## Results for crystals that contain platinum: net spin moment per atom, minimum optical phonon frequency, volume per atom and maximum zone-centre phonon frequency without LO shift

For 6 crystals that contain platinum, net spin moment per atom, minimum optical phonon frequency, volume per atom and maximum zone-centre phonon frequency without LO shift were calculated with r2SCAN using the unnamed plane-wave code. The results are given below.

```
crystal    structure  net moment per atom (μB)  min. optical phonon at Γ (cm⁻¹)  volume per atom (Å³)  max. phonon at Γ, no LO shift (cm⁻¹)
MnCo5Pt2      I4/mmm                       1.8                             80.0                12.604                                 287.7
MnPt3     Cu3Au type                       1.2                            119.2                14.936                                 207.0
Ti2VPt       Heusler                       0.2                            183.2                15.193                                 248.7
Mn4Co3Pt      P4/mmm                       2.1                             89.9                12.384                                 313.3
FePdPt2       P4/mmm                       1.2                            103.0                14.588                                 215.2
NiPt          P4/mmm                       0.6                            176.9                13.113                                 235.7
```

A larger net spin moment per atom is mostly accompanied by a lower minimum optical phonon frequency. Mn4Co3Pt and MnCo5Pt2 deviate from this tendency. Mn4Co3Pt has the larger net spin moment per atom of the two (2.1 μB against 1.8 μB), yet its minimum optical phonon frequency is higher than that of MnCo5Pt2 (89.9 cm⁻¹ against 80.0 cm⁻¹).

The highest minimum optical phonon frequency in the table belongs to Ti2VPt (183.2 cm⁻¹), the lowest to MnCo5Pt2 (80.0 cm⁻¹). The 3 crystals that contain manganese have a mean minimum optical phonon frequency of 96.4 cm⁻¹. The others have a mean of 154.4 cm⁻¹.